Computed maximum gap near the Fermi level and change in volume per atom across point defects in crystals that contain barium

Calculations with PBE in SIESTA give the maximum gap near the Fermi level and change in volume per atom shown here. The set holds 6 point defects in crystals that contain barium.

| crystal | crystal structure | defect | max. gap near the Fermi level (eV) | change in volume (%) |
|---|---|---|---|---|
| BaMg2Bi2 | P-3m1 | 8.33% Sn | 0.44 | -0.323 |
| Ba2HfPbO6 | P4/mmm | Sb-doped, cell of 40 atoms | 0.67 | -0.345 |
| Ba4MgZnAs4 | I222 | 25% Cs | 1.32 | 3.698 |
| Ba2TiSnO6 | P4mm | 8.33% F | 1.44 | 4.799 |
| BaSrLi2H6 | P4/mmm | 8.33% O | 2.11 | 0.292 |
| BaZr2PbO6 | Pmm2 | 8.33% Cl | 2.99 | 4.803 |

Look at change in volume per atom and maximum gap near the Fermi level side by side. A larger change in volume per atom usually comes with a larger maximum gap near the Fermi level. BaMg2Bi2 with 8.33% Sn goes against this. Its change in volume per atom is larger than that of Sb-doped Ba2HfPbO6, -0.323 % against -0.345 %. Yet its maximum gap near the Fermi level is smaller: 0.44 eV against 0.67 eV. At the top of the range is BaZr2PbO6 with 8.33% Cl, with the largest change in volume per atom: 4.803 %. At the bottom is Sb-doped Ba2HfPbO6, with -0.345 %.